Calculations with PBE in VASP 6.6.1 give the density of states near the Fermi level, formation energy and maximum atomic spin moment of 7 crystals of space group P3m1. The table collects the results.

| crystal | DOS within 0.2 eV of the Fermi level (states/eV per atom) | formation energy (eV/atom) | max. spin moment of an atom (μB) |
|---|---|---|---|
| AlCo2Ag2Bi | 1.168 | 0.1792 | 1.42 |
| HfCrWC3 | 0.311 | -0.2464 | 1.98 |
| Co2AgIr | 0.873 | 0.2084 | 1.75 |
| In2CoSn | 0.778 | 0.1829 | 0.84 |
| VPbAsN | 0.508 | -0.1571 | 1.14 |
| MnNiTeSe | 0.473 | -0.2142 | 3.70 |
| Co3Ag2Ru | 0.965 | 0.2583 | 1.73 |

A trend is visible. Crystals with a higher density of states near the Fermi level mostly show a higher formation energy. Not every pair follows this. AlCo2Ag2Bi has a density of states near the Fermi level of 1.168 states/eV per atom, and Co2AgIr one of 0.873 states/eV per atom. The formation energy of AlCo2Ag2Bi is lower, however, at 0.1792 eV/atom compared with 0.2084 eV/atom. The density of states near the Fermi level reaches its maximum for AlCo2Ag2Bi and its minimum for HfCrWC3. The two values are 1.168 states/eV per atom and 0.311 states/eV per atom.